Volume per atom and density of crystals that contain silicon

VASP was used to calculate volume per atom and density at the r2SCAN level for 10 crystals that contain silicon, and the table reports the values obtained.

```
crystal           structure  volume per atom (Å³)  density (g/cm³)
LuAuSi                P-6m2                 19.05             11.6
TaSiC2                   Pm                 12.26              7.9
AlCo2SiGe2            P-4m2                 13.94              6.3
CaAgAuSiS4               C2                 22.37              4.7
MgGa2SiAs4             Ama2                 23.17              4.4
Mg3ZnSi2Ge2N8            P1                 11.05              4.2
Si3Sn                Pmn2_1                 23.34              3.6
Ca3LaSi8              P-4m2                 20.94              3.2
SrSi2                I4/mmm                 29.18              2.7
CaMgSi         half-Heusler                 25.48              2.0
```

Of all entries, SrSi2 has the largest volume per atom, 29.18 Å³, and Mg3ZnSi2Ge2N8 the smallest, 11.05 Å³. On the whole, volume per atom decreases as density increases. Entries with a higher density mostly show a smaller volume per atom.

LuAuSi and Mg3ZnSi2Ge2N8 deviate from this tendency. LuAuSi has the higher density of the two (11.6 g/cm³ against 4.2 g/cm³), yet its volume per atom is larger than that of Mg3ZnSi2Ge2N8 (19.05 Å³ against 11.05 Å³). Density is mean atomic mass divided by volume per atom. For LuAuSi the mean atomic mass is 133.34 u, for Mg3ZnSi2Ge2N8 it is 28.24 u. The heavier atoms make LuAuSi the denser of the two, even with its larger volume per atom.